## Density and lattice parameter a for a set of crystals of space group P4/nmm that contain oxygen

Values: density and lattice parameter a of 8 crystals of space group P4/nmm that contain oxygen, obtained from PBE+D3(BJ) calculations run in GPAW 26.7.0.

```
crystal  density (g/cm³)  a (Å)
Bi2Te2O            8.268   4.19
LaBiS2O            6.317   4.02
BiIO               8.004   4.00
Sb2Se2O            6.379   3.94
BiClO              7.730   3.90
SnO                6.461   3.82
SbBrO              6.068   3.81
P2Se2O             4.768   3.53
```

At the extremes of density stand Bi2Te2O with 8.268 g/cm³ and P2Se2O with 4.768 g/cm³. Crystals with a larger lattice parameter a mostly have a higher density as well. The trend fails for LaBiS2O against BiClO. With the larger lattice parameter a (4.02 Å against 3.90 Å), LaBiS2O has the lower density (6.317 g/cm³ against 7.730 g/cm³).